In this exercise we examine 7 point defects in crystals that contain nickel. The table reports their density of states near the Fermi level and maximum atomic spin moment, each calculated with HSE06 as implemented in the unnamed code. The geometries were not optimized anew: they had been relaxed beforehand with PBEsol.

```
crystal  crystal structure                             defect  DOS within 0.4 eV of the Fermi level (states/eV per atom)  max. spin moment of an atom (μB)
Al2NiO4             spinel         Ag-doped, cell of 28 atoms                                                      0.090                              2.04
FeNi3           Cu3Au type         Be-doped, cell of 32 atoms                                                      0.214                              3.51
FeNiPt2             P4/mmm                             25% Co                                                      0.255                              3.71
InNi3           Cu3Au type         Sb-doped, cell of 32 atoms                                                      0.260                              0.60
MnNi3           Cu3Au type         Co-doped, cell of 32 atoms                                                      0.312                              3.83
NbNiGe2             P4/nmm  Nb interstitial, cell of 33 atoms                                                      0.314                              0.54
TaNi5                F-43m         Fe-doped, cell of 24 atoms                                                      0.439                              3.50
```

For these crystals, knowing the maximum atomic spin moment tells us little about the density of states near the Fermi level. The largest maximum atomic spin moment in the table belongs to Co-doped MnNi3 (3.83 μB), the smallest to the Nb interstitial in NbNiGe2 (0.54 μB).